Using VASP with HSE06+BSE, the refractive indices at 589 nm with excitons were calculated for 13 crystals of space group C2/m. The table shows the results. Structures were not relaxed with the method used here but earlier, with r2SCAN. One column is not a calculated result: the mean atomic mass, which is fixed by the formula.

```
crystal    refractive index at 589 nm, with excitons  mean atomic mass (u)
ZnCd2C3N6                                       2.19                    34
Lu2ScAlO6                                       2.13                    52
LaMg2TaO6                                       2.11                    46
Lu2O3                                           2.11                    80
Ta2O5                                           2.09                    63
TiSi3O8                                         2.05                    22
Ga2O3                                           1.98                    37
Sc2Ge2O7                                        1.96                    32
HfSi3O8                                         1.92                    33
Sc2Si2O7                                        1.91                    23
Si3SnO8                                         1.86                    28
Si3GeO8                                         1.83                    24
Al2O3                                           1.77                    20
```

- ZnCd2C3N6 has the highest refractive index at 589 nm with excitons in the table, 2.19, and Al2O3 the lowest, 1.77.
- On the whole, the refractive index at 589 nm with excitons is higher where the mean atomic mass is higher.
- The tendency does not hold for Ta2O5 and ZnCd2C3N6: Ta2O5 has the higher mean atomic mass, 63 u against 34 u, but a lower refractive index at 589 nm with excitons, 2.09 against 2.19.
- Averaged over the 5 crystals that contain silicon, the refractive index at 589 nm with excitons is 1.91, compared with 2.04 for the rest.